Calculated values: density, maximum atomic spin moment and volume per atom of crystals of three elements

Calculation setup: PBEsol, code Quantum ESPRESSO. The table gives density, maximum atomic spin moment and volume per atom for 16 crystals of three elements.

```
crystal                    density (g/cm³)  max. spin moment of an atom (μB)  volume per atom (Å³)
NbAlCo2 (Heusler)                     7.73                              1.03                  12.8
Na4FeO3 (Cc)                          2.74                              3.02                  14.8
Co2NiPt (Amm2)                       13.22                              1.89                  11.7
HfVO4 (I-4m2)                         6.65                              0.81                  12.2
CsMn2P2 (I4/mmm)                      4.98                              1.70                  20.3
Ca2RhO4 (Cmce)                        4.80                              0.35                  12.2
Ni3PdPt4 (P4mm)                      16.55                              0.79                  13.3
ZrFeF6 (Fm-3m)                        3.28                              3.45                  16.5
Co3Ge2S2 (R-3m)                       6.96                              0.14                  13.2
MnAuP (P-62m)                        10.31                              3.30                  15.2
Cd3Cu4O7 (Imm2)                       7.31                              0.07                  11.4
MnTeS (Pca2_1)                        6.98                              1.13                  17.0
BaCrO3 (cubic perovskite)             6.71                              1.63                  11.7
MnGeO3 (R-3)                          5.63                              3.95                  10.4
Mn3Fe3Ge2 (P-6m2)                     8.67                              1.74                  11.4
FeCo4Ni3 (P-6m2)                      9.29                              2.53                  10.5
```

Knowing the maximum atomic spin moment of a crystal here tells you little about its density. Maximum atomic spin moment ranges from 0.07 μB for Cd3Cu4O7 to 3.95 μB for MnGeO3.